**Calculated values of maximum shift of a host atom, outward shift of the neighbours and defect formation energy for carbon vacancies**

The table below lists the maximum shift of a host atom, outward shift of the neighbours and defect formation energy of 13 carbon vacancies, which I calculated with PET-OMat-S in UPET 0.3.1.

```
crystal     crystal structure                                               defect  max. shift of a host atom (Å)  mean outward shift of neighbours (Å)  defect formation energy (eV)
Si3C                     P3m1            C vacancy (site 2 of 2), cell of 31 atoms                          1.353                                −0.272                          0.52
Si2Ge3C                    Cm  C vacancy (next to 1 Ge and 3 Si), cell of 35 atoms                          1.275                                −0.181                         −0.39
Si2GeC3                  P3m1  C vacancy (next to 3 Ge and 1 Si), cell of 23 atoms                          0.051                                −0.017                          2.05
Nb2CN                    Imm2                          C vacancy, cell of 31 atoms                          0.025                                 0.023                          1.79
TiNb3Al2C2               P3m1  C vacancy (next to 3 Nb and 3 Ti), cell of 31 atoms                          0.065                                 0.036                          2.94
Zr3CN                     R3c                          C vacancy, cell of 29 atoms                          0.108                                 0.053                          1.54
ThAl4C4                  I4/m                          C vacancy, cell of 26 atoms                          0.171                                 0.067                          1.03
Zr2CS                P6_3/mmc                          C vacancy, cell of 31 atoms                          0.077                                 0.076                          2.58
HfTa4C5                  C2/m  C vacancy (next to 2 Hf and 4 Ta), cell of 29 atoms                          0.106                                 0.078                          0.59
HfTaC2                   R-3m                          C vacancy, cell of 27 atoms                          0.099                                 0.081                          1.03
Zr2Hf3C2N3                 Cm  C vacancy (next to 5 Hf and 1 Zr), cell of 29 atoms                          0.090                                 0.085                          2.06
HfTa3C4                 Pm-3m  C vacancy (next to 2 Hf and 4 Ta), cell of 31 atoms                          0.113                                 0.085                          0.62
TiTaC2                 P4/mmm  C vacancy (next to 2 Ta and 4 Ti), cell of 31 atoms                          0.107                                 0.104                          0.55
```

Of the crystals in the table, the C vacancy in TiTaC2 has the largest outward shift of the neighbours (0.104 Å) and the C vacancy in Si3C the smallest (−0.272 Å). Within this set, the maximum shift of a host atom and the outward shift of the neighbours vary without any evident connection. Averaged over the 3 crystals that contain silicon, the outward shift of the neighbours is −0.157 Å. For the remaining crystals, the mean is 0.069 Å. I treat all defects as neutral, and the reference for exchanged atoms is the pure elements.